Calculated mean nearest-neighbour distance, maximum zone-centre phonon frequency without LO shift, density and lattice parameter c of crystals with the hcp structure

The following table gives calculated values of mean nearest-neighbour distance, maximum zone-centre phonon frequency without LO shift, density and lattice parameter c for 17 crystals with the hcp structure. All values were obtained with PET-MAD-S 1.6 in UPET 0.3.1.

\begin{tabular}{lrrrr}
\hline
crystal & mean nearest-neighbour distance (Å) & max. phonon at Γ, no LO shift (cm⁻¹) & density (g/cm³) & c (Å) \\
\hline
Mg & 3.17 & 256.5 & 1.77 & 5.174 \\
Be & 2.21 & 658.7 & 1.88 & 3.567 \\
Al & 2.82 & 331.2 & 2.80 & 4.661 \\
Ti & 2.89 & 190.7 & 4.56 & 4.681 \\
Zr & 3.20 & 155.1 & 6.42 & 5.187 \\
Nb & 2.85 & 233.1 & 8.27 & 5.320 \\
Fe & 2.38 & 300.4 & 9.43 & 3.851 \\
Ag & 2.90 & 160.5 & 10.25 & 4.789 \\
Lu & 3.40 & 107.2 & 10.33 & 5.533 \\
Pd & 2.75 & 216.3 & 11.76 & 4.576 \\
Rh & 2.69 & 236.3 & 12.35 & 4.373 \\
Ru & 2.64 & 227.9 & 12.42 & 4.270 \\
Hf & 3.14 & 109.8 & 13.16 & 5.080 \\
Ta & 2.89 & 174.3 & 16.24 & 5.118 \\
Au & 2.90 & 128.7 & 18.30 & 4.897 \\
Pt & 2.75 & 164.0 & 20.86 & 4.752 \\
Os & 2.68 & 192.3 & 22.48 & 4.328 \\
\hline
\end{tabular}

A higher maximum zone-centre phonon frequency without LO shift is, for the most part, accompanied by a smaller mean nearest-neighbour distance. One departure concerns Mg and Pt. With a maximum zone-centre phonon frequency without LO shift of 256.5 cm⁻¹, Mg exceeds Pt (164.0 cm⁻¹), while its mean nearest-neighbour distance, at 3.17 Å, is larger than that of Pt, at 2.75 Å. At the extremes of the table are Be, whose maximum zone-centre phonon frequency without LO shift of 658.7 cm⁻¹ is the highest maximum zone-centre phonon frequency without LO shift listed, and Lu, whose maximum zone-centre phonon frequency without LO shift of 107.2 cm⁻¹ is the lowest maximum zone-centre phonon frequency without LO shift.